**Crystals that contain gallium, with calculated effective electron mass and minimum direct gap**

This entry gives effective electron mass and minimum direct gap for 11 crystals that contain gallium. The values come from PBEsol calculations in CP2K. The crystal structures come from an earlier relaxation with PBE. Mean atomic mass comes from the formula alone, not from the calculations.

| crystal | mean atomic mass (u) | electron mass (mₑ) | minimum direct gap (eV) |
|---|---|---|---|
| Al6GaSb7 (R3m) | 77.4 | 0.06 | 0.53 |
| Y2Sc3GaN6 (Cm) | 38.9 | 0.25 | 0.74 |
| Al6GaAs7 (R3m) | 54.0 | 0.09 | 1.07 |
| YSc2GaN4 (R3m) | 38.1 | 0.32 | 1.41 |
| Sc2GaInO6 (P-3m1) | 37.0 | 0.27 | 1.88 |
| Al6GaP7 (R3m) | 32.0 | 0.33 | 1.99 |
| ScAlGa2N4 (P-42m) | 33.4 | 0.25 | 2.63 |
| Al3Ga2BN6 (P3m1) | 26.3 | 0.28 | 2.80 |
| Al3GaB2N6 (P3m1) | 21.4 | 0.41 | 3.43 |
| ScGaSi2O7 (C2) | 25.7 | 0.57 | 3.85 |
| Al3GaO6 (R-3) | 24.7 | 0.35 | 4.44 |

There is a tendency here. Crystals with a larger effective electron mass usually have a lower mean atomic mass. YSc2GaN4 goes against this: its effective electron mass is larger than that of ScAlGa2N4 (0.32 mₑ against 0.25 mₑ), yet its mean atomic mass is higher (38.1 u against 33.4 u). The effective electron mass of ScGaSi2O7 is 0.57 mₑ, the largest here. The effective electron mass of Al6GaSb7 is 0.06 mₑ, the smallest here. Down one group: Al6GaP7 0.33 mₑ, Al6GaAs7 0.09 mₑ, Al6GaSb7 0.06 mₑ. The effective electron mass falls at each step. Crystals that contain oxygen number 3. On average their effective electron mass is 0.40 mₑ. For the remaining crystals it is 0.25 mₑ.